# Results for crystals of space group R-3m: band gaps

For 12 crystals of space group R-3m, the band gaps were calculated with DSH, using VASP 6.6.1. The results are given in the table below. The structures entering these calculations were taken from an earlier relaxation with r2SCAN. The mean atomic mass is given by the formula of each crystal and does not come from the calculations.

```
crystal  mean atomic mass (u)  band gap (eV)
AlAgSe2                  73.2            2.0
ZnSnN2                   53.0            1.7
AlAgS2                   49.7            3.0
BaCN2                    44.3            5.4
AlAgO2                   41.7            3.3
ZnGeN2                   41.5            2.3
AlCuS2                   38.7            3.0
AlCuO2                   30.6            4.2
ZnSiN2                   30.4            4.0
ZnCN2                    26.4            4.2
LiAlO2                   16.5           10.5
MgCN2                    16.1            6.5
```

Crystals with a larger band gap tend to have a lower mean atomic mass. An exception is found in BaCN2 and AlCuS2: although the band gap of BaCN2 is larger (5.4 eV against 3.0 eV), its mean atomic mass is higher than that of AlCuS2 (44.3 u against 38.7 u). The band gap ranges from 1.7 eV for ZnSnN2 to 10.5 eV for LiAlO2. The series ZnCN2 4.2 eV, ZnSiN2 4.0 eV, ZnGeN2 2.3 eV, ZnSnN2 1.7 eV exchanges one element for the next heavier member of its group. At each step, the band gap becomes smaller.